For each of 13 crystals of four elements, we calculated the volume per atom, Young's modulus and bulk modulus with PET-OMat-S, using UPET, and the results are collected in the table below.

<table>
<tr><th>crystal</th><th>structure</th><th>volume per atom (Å³)</th><th>Young's modulus (GPa)</th><th>bulk modulus (GPa)</th></tr>
<tr><td>Mn3Ga2Co3N2</td><td>Pmmm</td><td>10.63</td><td>212.8</td><td>165</td></tr>
<tr><td>MnFe2CoNi8</td><td>P4/mmm</td><td>11.10</td><td>231.4</td><td>161</td></tr>
<tr><td>ScGaInN3</td><td>C2/c</td><td>11.54</td><td>259.5</td><td>175</td></tr>
<tr><td>Sc2AlIn3N6</td><td>P2/m</td><td>11.80</td><td>258.6</td><td>175</td></tr>
<tr><td>YSc3In2N6</td><td>C2/m</td><td>12.62</td><td>270.4</td><td>171</td></tr>
<tr><td>Sr2FePtO6</td><td>P4/mmm</td><td>12.65</td><td>160.8</td><td>136</td></tr>
<tr><td>Sc3Al2GaN6</td><td>P3m1</td><td>12.79</td><td>168.1</td><td>154</td></tr>
<tr><td>Ba2LaFeO6</td><td>Fm-3m</td><td>15.34</td><td>132.4</td><td>100</td></tr>
<tr><td>Zr2NbRu3Si3</td><td>Amm2</td><td>15.67</td><td>236.5</td><td>192</td></tr>
<tr><td>Ti2FeNiSn2</td><td>P-4m2</td><td>17.80</td><td>103.1</td><td>113</td></tr>
<tr><td>Zr2InNiAu</td><td>Cmmm</td><td>19.09</td><td>132.7</td><td>122</td></tr>
<tr><td>Al6Sb2As3P</td><td>C2</td><td>25.14</td><td>88.3</td><td>62</td></tr>
<tr><td>InCuTeS</td><td>I2_12_12_1</td><td>26.17</td><td>52.3</td><td>52</td></tr>
</table>

YSc3In2N6 stands out with the highest Young's modulus in the table (270.4 GPa), while the lowest Young's modulus belongs to InCuTeS (52.3 GPa). As a rule, though not without exceptions, the crystals whose Young's modulus is higher also have a higher bulk modulus. Not every pair follows this pattern. Compare YSc3In2N6 and Zr2NbRu3Si3: YSc3In2N6 has the higher Young's modulus, 270.4 GPa to 236.5 GPa, and still its bulk modulus, 171 GPa, is lower than the 192 GPa of Zr2NbRu3Si3. It helps to split the table in two. Of the crystals, 5 contain nitrogen, and their mean Young's modulus is 233.9 GPa, whereas the other crystals have a mean of 142.2 GPa.